**Table of density, maximum zone-centre phonon frequency without LO shift and minimum optical phonon frequency for crystals of space group Pmmm that contain oxygen**

The table below lists the density, maximum zone-centre phonon frequency without LO shift and minimum optical phonon frequency of 8 crystals of space group Pmmm that contain oxygen, calculated with SevenNet-0 in SevenNet.

\begin{tabular}{lrrr}
\hline
crystal & density (g/cm³) & max. phonon at Γ, no LO shift (cm⁻¹) & min. optical phonon at Γ (cm⁻¹) \\
\hline
Zr2SiSnO8 & 5.348 & 804 & -197.92 \\
Hf2SiSnO8 & 7.578 & 820 & -183.22 \\
NbWO5 & 5.938 & 650 & -168.48 \\
Ti2SiSnO8 & 4.830 & 814 & -157.37 \\
BaSrZrPbO6 & 6.598 & 715 & -133.01 \\
NbVIr2O8 & 8.062 & 695 & -67.76 \\
TaNb3O8 & 6.679 & 609 & 51.89 \\
IrRu2MoO8 & 7.659 & 648 & 68.71 \\
\hline
\end{tabular}

In most cases, the crystal with the higher maximum zone-centre phonon frequency without LO shift has the lower minimum optical phonon frequency. Against the tendency, the minimum optical phonon frequency of BaSrZrPbO6 is higher than that of NbWO5 (-133.01 cm⁻¹ against -168.48 cm⁻¹), even though BaSrZrPbO6 has the higher maximum zone-centre phonon frequency without LO shift (715 cm⁻¹ against 650 cm⁻¹).

At the top of the range in minimum optical phonon frequency sits IrRu2MoO8 with 68.71 cm⁻¹, and at the bottom Zr2SiSnO8 with -197.92 cm⁻¹. Although the maximum zone-centre phonon frequency without LO shift of NbWO5 (650 cm⁻¹) is close to that of IrRu2MoO8 (648 cm⁻¹), their minimum optical phonon frequency differs clearly, -168.48 cm⁻¹ for NbWO5 and 68.71 cm⁻¹ for IrRu2MoO8. For the 3 entries that contain silicon, the minimum optical phonon frequency averages -179.50 cm⁻¹. The remaining entries average -49.73 cm⁻¹.

When checking the phonon table, keep in mind that imaginary frequencies are printed with a minus sign. Finding one shows that the structure is not stable in this form.